Computed minimum optical phonon frequency, minimum direct gap and maximum zone-centre phonon frequency without LO shift for crystals of space group P4/mmm

Listed here are 9 crystals of space group P4/mmm together with their minimum optical phonon frequency, minimum direct gap and maximum zone-centre phonon frequency without LO shift, which were computed with PBE using Quantum ESPRESSO 7.5. Unlike the other columns, the mean atomic mass is derived from the formula rather than calculated.

```json
[
  {"crystal": "LiGaO2", "mean atomic mass (u)": 27.2, "min. optical phonon at Γ (cm⁻¹)": 76.0, "minimum direct gap (eV)": 0.91, "max. phonon at Γ, no LO shift (cm⁻¹)": 652},
  {"crystal": "Ca2ZrPbO6", "mean atomic mass (u)": 47.5, "min. optical phonon at Γ (cm⁻¹)": -228.1, "minimum direct gap (eV)": 2.11, "max. phonon at Γ, no LO shift (cm⁻¹)": 779},
  {"crystal": "CsPbIF2", "mean atomic mass (u)": 101.0, "min. optical phonon at Γ (cm⁻¹)": -144.0, "minimum direct gap (eV)": 2.19, "max. phonon at Γ, no LO shift (cm⁻¹)": 109},
  {"crystal": "CdPbCl4", "mean atomic mass (u)": 76.9, "min. optical phonon at Γ (cm⁻¹)": -81.6, "minimum direct gap (eV)": 2.37, "max. phonon at Γ, no LO shift (cm⁻¹)": 221},
  {"crystal": "Rb2IBr", "mean atomic mass (u)": 94.4, "min. optical phonon at Γ (cm⁻¹)": 33.4, "minimum direct gap (eV)": 3.42, "max. phonon at Γ, no LO shift (cm⁻¹)": 87},
  {"crystal": "RbSrIBr2", "mean atomic mass (u)": 92.0, "min. optical phonon at Γ (cm⁻¹)": -36.6, "minimum direct gap (eV)": 3.85, "max. phonon at Γ, no LO shift (cm⁻¹)": 164},
  {"crystal": "Rb2BrCl", "mean atomic mass (u)": 71.6, "min. optical phonon at Γ (cm⁻¹)": 39.1, "minimum direct gap (eV)": 4.19, "max. phonon at Γ, no LO shift (cm⁻¹)": 120},
  {"crystal": "Cs2BrF", "mean atomic mass (u)": 91.2, "min. optical phonon at Γ (cm⁻¹)": -61.1, "minimum direct gap (eV)": 4.41, "max. phonon at Γ, no LO shift (cm⁻¹)": 132},
  {"crystal": "SrCaF4", "mean atomic mass (u)": 33.9, "min. optical phonon at Γ (cm⁻¹)": 126.5, "minimum direct gap (eV)": 6.84, "max. phonon at Γ, no LO shift (cm⁻¹)": 361}
]
```

There is a general tendency for the mean atomic mass to be lower in crystals whose maximum zone-centre phonon frequency without LO shift is higher. RbSrIBr2 and Rb2BrCl go against this: RbSrIBr2 has the higher maximum zone-centre phonon frequency without LO shift of the two (164 cm⁻¹ against 120 cm⁻¹), yet its mean atomic mass is higher (92.0 u against 71.6 u). The 4 crystals that contain bromine have a mean maximum zone-centre phonon frequency without LO shift of 126 cm⁻¹, while the remaining ones average 424 cm⁻¹. The maximum zone-centre phonon frequency without LO shift is highest for Ca2ZrPbO6, at 779 cm⁻¹, and lowest for Rb2IBr, at 87 cm⁻¹.

In the phonon table, negative frequencies stand for imaginary modes, and their presence means that the structure is not stable in the form given here. Calculations of this kind do not show whether all of these crystals can actually be made, and some of them exist only on paper.